Listed below are the basal-plane product of resistivity and mean free path, basal-plane Drude plasma energy and density of states near the Fermi level of 7 crystals that contain nickel. All values are calculated, with PBE as the method and VASP 6.6.1 as the program.

```json
[
  {"crystal": "LuNi2B2C (I4/mmm)", "basal-plane product of resistivity and mean free path (×10⁻¹⁶ Ω m²)": 9.53, "basal-plane Drude plasma energy (eV)": 4.7, "DOS within 0.2 eV of the Fermi level (states/eV per atom)": 0.5},
  {"crystal": "AlCo2Ni (P-6m2)", "basal-plane product of resistivity and mean free path (×10⁻¹⁶ Ω m²)": 8.45, "basal-plane Drude plasma energy (eV)": 4.9, "DOS within 0.2 eV of the Fermi level (states/eV per atom)": 1.2},
  {"crystal": "AlNiCu (P3m1)", "basal-plane product of resistivity and mean free path (×10⁻¹⁶ Ω m²)": 9.31, "basal-plane Drude plasma energy (eV)": 5.3, "DOS within 0.2 eV of the Fermi level (states/eV per atom)": 0.5},
  {"crystal": "In3NiCu (P3m1)", "basal-plane product of resistivity and mean free path (×10⁻¹⁶ Ω m²)": 14.20, "basal-plane Drude plasma energy (eV)": 5.8, "DOS within 0.2 eV of the Fermi level (states/eV per atom)": 0.3},
  {"crystal": "NiRu2Mo (P-6m2)", "basal-plane product of resistivity and mean free path (×10⁻¹⁶ Ω m²)": 5.56, "basal-plane Drude plasma energy (eV)": 6.1, "DOS within 0.2 eV of the Fermi level (states/eV per atom)": 1.4},
  {"crystal": "Co2NiPd (P-6m2)", "basal-plane product of resistivity and mean free path (×10⁻¹⁶ Ω m²)": 5.93, "basal-plane Drude plasma energy (eV)": 6.4, "DOS within 0.2 eV of the Fermi level (states/eV per atom)": 1.1},
  {"crystal": "NiIrRu (P3m1)", "basal-plane product of resistivity and mean free path (×10⁻¹⁶ Ω m²)": 4.29, "basal-plane Drude plasma energy (eV)": 7.4, "DOS within 0.2 eV of the Fermi level (states/eV per atom)": 1.4}
]
```

In general, the higher the density of states near the Fermi level, the smaller the basal-plane product of resistivity and mean free path, with some exceptions. One departure from the trend concerns AlCo2Ni and Co2NiPd. With a density of states near the Fermi level of 1.2 states/eV per atom, AlCo2Ni lies above Co2NiPd at 1.1 states/eV per atom, but its basal-plane product of resistivity and mean free path, 8.45 ×10⁻¹⁶ Ω m², is larger than that of Co2NiPd, 5.93 ×10⁻¹⁶ Ω m².